### Table of basal-plane Drude plasma energy and c-axis product of resistivity and mean free path for crystals of space group P3m1

For 14 crystals of space group P3m1, the basal-plane Drude plasma energy and c-axis product of resistivity and mean free path were calculated with PBEsol using Quantum ESPRESSO 7.5. The values are given below. The column with the mean atomic mass is derived from the formula, not from the calculated results.

| crystal | mean atomic mass (u) | basal-plane Drude plasma energy (eV) | c-axis product of resistivity and mean free path (×10⁻¹⁶ Ω m²) |
|---|---|---|---|
| VMoSiC | 47 | 3.8 | 13.597 |
| NiCuSn | 80 | 6.3 | 8.818 |
| GaNiCu | 64 | 5.5 | 8.850 |
| CuPd2Sb | 100 | 5.6 | 18.741 |
| TaNb2CN2 | 68 | 4.5 | 34.667 |
| Al3NiAg | 50 | 5.8 | 19.182 |
| TiMoSi | 57 | 3.8 | 19.476 |
| WMoGeC | 91 | 3.5 | 10.469 |
| TiMoC | 52 | 2.3 | 18.050 |
| CuPtIrRu | 138 | 6.9 | 8.587 |
| TiMoGe | 72 | 3.1 | 17.797 |
| Al3CuIr | 67 | 5.6 | 27.248 |
| VWMoC | 86 | 5.5 | 49.588 |
| TaNbCN | 75 | 5.3 | 13.641 |

The smallest c-axis product of resistivity and mean free path is obtained for CuPtIrRu (8.587 ×10⁻¹⁶ Ω m²) and the largest c-axis product of resistivity and mean free path for VWMoC (49.588 ×10⁻¹⁶ Ω m²). No clear relation between c-axis product of resistivity and mean free path and mean atomic mass is seen in this table. The series TiMoC 18.050 ×10⁻¹⁶ Ω m², TiMoSi 19.476 ×10⁻¹⁶ Ω m², TiMoGe 17.797 ×10⁻¹⁶ Ω m² differs only in one element, taken from successive rows of the same group. No steady trend in c-axis product of resistivity and mean free path is found along it.